**Calculated effective hole mass and band gap of crystals of space group P1 that contain oxygen**

Using VASP with r2SCAN, the effective hole mass and band gap were calculated for 8 crystals of space group P1 that contain oxygen, and the results are gathered in the table. Note on the columns: the mean atomic mass is derived from the formula, not from the calculations.

| crystal | mean atomic mass (u) | hole mass (mₑ) | band gap (eV) |
|---|---|---|---|
| PbBiSbS3O3 | 75.8 | 1.38 | 0.795 |
| Pb2BiSb3S6O6 | 70.9 | 1.49 | 0.840 |
| Mg2Zn5CdO8 | 38.5 | 0.81 | 1.539 |
| ZnCd3Si2Ge2O12 | 39.8 | 1.75 | 2.772 |
| Mg3ZnSi2Sn2O12 | 31.2 | 2.51 | 2.936 |
| TaNb5O15 | 42.2 | 2.00 | 3.060 |
| Ba3SrMo4O16 | 47.5 | 3.29 | 4.404 |
| HfSi2GeO8 | 36.3 | 3.20 | 4.545 |

Of all entries, HfSi2GeO8 shows the largest band gap, 4.545 eV, and PbBiSbS3O3 the smallest, 0.795 eV. There is a general trend for the band gap to be larger where the effective hole mass is larger. PbBiSbS3O3 does not fit this tendency: its effective hole mass is larger than that of Mg2Zn5CdO8 (1.38 mₑ against 0.81 mₑ), yet its band gap is smaller (0.795 eV against 1.539 eV). The 3 crystals that contain silicon have a mean band gap of 3.418 eV, compared with 2.128 eV for the rest.